This section records the volume per atom, density and maximum zone-centre phonon frequency without LO shift calculated for 16 crystals that contain antimony. All values came from MACE-MPA-0 calculations carried out in MACE.

\begin{tabular}{lrrrr}
\hline
crystal & structure & volume per atom (Å³) & density (g/cm³) & max. phonon at Γ, no LO shift (cm⁻¹) \\
\hline
TaSbS5 & I4mm & 35.477 & 3.096 & 443.20 \\
Ca4BiSbO & I4mm & 26.879 & 4.475 & 291.19 \\
Ga2Ni3Sb2 & C2/m & 17.244 & 7.691 & 214.22 \\
Al2SbP & R3m & 24.720 & 3.471 & 408.00 \\
Ga4Sb2AsP & Ama2 & 25.648 & 5.085 & 341.79 \\
NbGe2Sb & R3m & 21.100 & 7.082 & 201.10 \\
Mg2Ge2Sb3P & C2 & 29.034 & 4.219 & 338.48 \\
Au4SiGeSb4 & Amm2 & 24.315 & 9.395 & 317.39 \\
RbKSb2O6 & P4/mmm & 13.361 & 5.768 & 687.28 \\
Ba4Sb3 & I-43d & 43.483 & 4.989 & 98.34 \\
AlIn4Sb5 & R3m & 34.810 & 5.224 & 283.55 \\
LiReBiSb & I4/mmm & 22.255 & 9.773 & 283.16 \\
AlGa3InSb5 & Imm2 & 30.981 & 5.144 & 286.84 \\
Ag8SbAs3 & Amm2 & 19.928 & 8.398 & 146.04 \\
Pt3Sb2Se2 & I2\_13 & 21.805 & 10.734 & 210.50 \\
Rb2Ca2SbAs & P4mm & 37.394 & 3.314 & 188.62 \\
\hline
\end{tabular}

No crystal in the table exceeded Pt3Sb2Se2 in density (10.734 g/cm³), and none fell below TaSbS5 (3.096 g/cm³). A lower density was usually found in the crystals whose volume per atom was larger. Compared with Al2SbP, AlIn4Sb5 had a larger volume per atom, 34.810 Å³ against 24.720 Å³, and yet a higher density, 5.224 g/cm³ against 3.471 g/cm³, contrary to the tendency. Although each atom of AlIn4Sb5 took up more volume, AlIn4Sb5 was denser than Al2SbP. This was because its average atomic mass, 109.5 u, was higher than that of Al2SbP, 51.7 u. Splitting the table gave a mean density of 4.258 g/cm³ for the 3 crystals that contain phosphorus and of 6.545 g/cm³ for the others.